# Table of distance to the site's neighbours and substitution energy: molybdenum-doped crystals

For 10 molybdenum-doped crystals, the distance to the site's neighbours and substitution energy below were computed with PET-OMat-S using UPET 0.3.1.

```
crystal    crystal structure                                                                defect  mean distance to neighbours (Å)  substitution energy (eV)
HfTiN2                P4/mmm                                            Mo-doped, cell of 32 atoms                           2.2125                     2.826
ZrN                   I4/mmm  Mo-doped, −0.75% biaxial strain in the (001) plane, cell of 32 atoms                           2.2844                     3.166
V                        bcc                                            Mo-doped, cell of 32 atoms                           2.6042                    -0.281
Hf2TiVSi4                 Pm                                            Mo-doped, cell of 32 atoms                           2.6669                     0.131
Sn                   diamond                                            Mo-doped, cell of 32 atoms                           2.7095                     3.249
WTe2                       –                                     Mo-doped, sheet, cell of 36 atoms                           2.7379                    -0.607
TiZn               CsCl type                                            Mo-doped, cell of 32 atoms                           2.7620                     1.024
Au5Sn                    R32                                            Mo-doped, cell of 24 atoms                           2.9054                     1.698
HfTi3                 P4/mmm                                            Mo-doped, cell of 32 atoms                           2.9819                     0.097
ZrHf                 WC type                                            Mo-doped, cell of 36 atoms                           3.1309                     1.097
```

In this table, distance to the site's neighbours and substitution energy show no clear relation.